Computed band gaps for a set of crystals that contain lithium

The table below collects the calculated band gaps of 14 crystals that contain lithium, obtained with LDA in VASP. Prior to the calculations, PBE was used to relax the crystal structures. Only the mean atomic mass was not calculated, since it follows directly from the formula.

```
crystal,structure,mean atomic mass (u),band gap (eV)
Li2Pd3Se8S,R-3m,71.21,0.0
LiScIr4O8,F-43m,67.77,1.1
LiHf2BiO6,P4/mmm,66.89,1.8
Li2GaInSe4,Pm,64.29,0.0
LiNi2Sn,Heusler,60.76,0.0
LiCuAg,Imma,59.45,0.0
SrLi2Ta2S7,I4/mmm,57.32,0.0
Li4GaBSb2,R-3m,43.98,0.0
NaLiI6O16,P-4,43.64,3.0
LiTi2BiO6,P4/mmm,40.76,1.9
LiLaTiO4,P4/nmm,36.82,2.2
Li2TaVO6,R-3,34.18,1.3
LiNbO3,C2/c,29.57,3.5
LiGeBO4,I-4,22.05,4.4
```

Similar in mean atomic mass (43.98 u and 43.64 u), the crystals Li4GaBSb2 and NaLiI6O16 nonetheless differ markedly in band gap, at 0.0 eV and 3.0 eV. In general, a higher mean atomic mass goes with a smaller band gap, though not in every case.

An exception appears with LiHf2BiO6 and Li4GaBSb2. Although LiHf2BiO6 has the higher mean atomic mass (66.89 u against 43.98 u), its band gap of 1.8 eV is larger than the 0.0 eV of Li4GaBSb2. A further exception is found for LiScIr4O8 and LiCuAg. LiScIr4O8 has the higher mean atomic mass (67.77 u against 59.45 u), yet its band gap of 1.1 eV is larger than the 0.0 eV of LiCuAg. For the 8 crystals that contain oxygen, the band gap averages 2.4 eV, whereas the other crystals average 0.0 eV. Band gaps calculated with LDA are usually smaller than measured ones.